## Shear modulus, Poisson's ratio and lattice parameter a across a set of crystals of space group R3

We take 6 crystals of space group R3 and compare their shear modulus, Poisson's ratio and lattice parameter a, calculated with LDA using SIESTA.

```
crystal     shear modulus (GPa)  Poisson's ratio  a (Å)
Li2TaNbO6                    85             0.24  5.089
NaLiTaNbO6                   79             0.26  5.284
AlGa2InO6                    99             0.30  5.057
LiTaNbAgO6                   66             0.31  5.295
MgZnSn2O6                    72             0.31  5.252
In3BiO6                      54             0.34  5.648
```

Crystals with a higher shear modulus tend to have a lower Poisson's ratio, though not in every case. AlGa2InO6 breaks this: its shear modulus is higher than that of Li2TaNbO6, 99 GPa against 85 GPa, yet its Poisson's ratio is higher, 0.30 against 0.24. The Poisson's ratio spans from Li2TaNbO6, at 0.24, to In3BiO6, at 0.34. For the 3 crystals that contain niobium, the mean Poisson's ratio comes to 0.27. The others average 0.32.